The band gap and lattice parameter a in this table come from PBEsol calculations in VASP 6.6.1 and cover 6 crystals with the fluorite structure that contain lead. The mean atomic mass is not a calculated result. It follows from the formula.

```
crystal  band gap (eV)  mean atomic mass (u)  a (Å)
PbF2             4.299                    82   5.89
PbCl2            3.246                    93   6.92
PbBr2            2.600                   122   7.27
SiPb2            0.000                   147   6.99
PtPb2            0.000                   203   6.71
GePb2            0.000                   162   7.08
```

Down the group, the band gap falls each time: PbF2 4.299 eV, PbCl2 3.246 eV, PbBr2 2.600 eV. Where the band gap is larger, the mean atomic mass is usually lower.

Band gaps calculated with PBEsol are usually smaller than measured ones.